**Computed gap between filled and empty levels and maximum atomic spin moment for point defects in crystals that contain nitrogen**

Below are calculated values for 10 point defects in crystals that contain nitrogen. The table gives the gap between filled and empty levels and maximum atomic spin moment, computed with B3LYP in VASP. The crystal structures were relaxed beforehand with another method, PBEsol.

| crystal | crystal structure | defect | gap between filled and empty levels (eV) | max. spin moment of an atom (μB) |
|---|---|---|---|---|
| Si2GeN4 | Pm | Ge vacancy (site 1 of 2), cell of 27 atoms | 0.55 | 0.8 |
| AlIn5N6 | P3m1 | In vacancy (site 2 of 5), cell of 35 atoms | 1.08 | 0.5 |
| Al2Ga2InN5 | R3m | Ga vacancy (site 2 of 2), cell of 29 atoms | 0.82 | 0.5 |
| Ge3N4 | P6_3/m | C-doped, cell of 42 atoms | 2.73 | 0.4 |
| ScIn3N4 | P3m1 | C-doped, cell of 32 atoms | 0.00 | 0.4 |
| Sr3GaN3 | P6_3/m | Sr vacancy, cell of 27 atoms | 0.84 | 0.4 |
| LiMgN | Pnma | Mg vacancy, cell of 23 atoms | 0.00 | 0.3 |
| GaAl3N4 | P3m1 | C-doped, +3% biaxial strain in the (0001) plane, cell of 32 atoms | 0.00 | 0.3 |
| GaAlN2 | P3m1 | C-doped, cell of 36 atoms | 0.00 | 0.3 |
| Y2Sc2AlN5 | R3m | Y vacancy (site 2 of 2), cell of 29 atoms | 0.00 | 0.2 |

In general, a larger maximum atomic spin moment goes with a larger gap between filled and empty levels. Compare the Ge vacancy in Si2GeN4 with C-doped Ge3N4. The maximum atomic spin moment is 0.8 μB for the Ge vacancy in Si2GeN4 and 0.4 μB for C-doped Ge3N4. The gap between filled and empty levels is 0.55 eV for the Ge vacancy in Si2GeN4 and 2.73 eV for C-doped Ge3N4, so it is smaller for the crystal with the larger maximum atomic spin moment.